For 10 crystals of space group P-6m2, the band gaps were calculated with PBE0 using PySCF, and the table gives the results. Before these calculations, all structures had been relaxed with PBE+D3(BJ). No calculation enters the mean atomic mass, which the formula alone fixes.

```json
[
  {"crystal": "InTe", "band gap (eV)": 1.4, "mean atomic mass (u)": 121},
  {"crystal": "YPbPI2", "band gap (eV)": 1.8, "mean atomic mass (u)": 116},
  {"crystal": "MoSeS", "band gap (eV)": 1.8, "mean atomic mass (u)": 69},
  {"crystal": "WMoSe4", "band gap (eV)": 1.9, "mean atomic mass (u)": 99},
  {"crystal": "WMoS4", "band gap (eV)": 2.1, "mean atomic mass (u)": 68},
  {"crystal": "InS", "band gap (eV)": 2.1, "mean atomic mass (u)": 73},
  {"crystal": "GaSe", "band gap (eV)": 2.2, "mean atomic mass (u)": 74},
  {"crystal": "GaS", "band gap (eV)": 3.0, "mean atomic mass (u)": 51},
  {"crystal": "AlBN2", "band gap (eV)": 4.2, "mean atomic mass (u)": 16},
  {"crystal": "AlB3N4", "band gap (eV)": 4.4, "mean atomic mass (u)": 14}
]
```

AlB3N4 has the largest band gap, 4.4 eV, while InTe has the smallest, 1.4 eV. In most pairs, the crystal with the higher mean atomic mass has the smaller band gap. The tendency fails for GaSe and MoSeS. Although GaSe has the higher mean atomic mass, 74 u against 69 u, its band gap of 2.2 eV is larger than the 1.8 eV of MoSeS.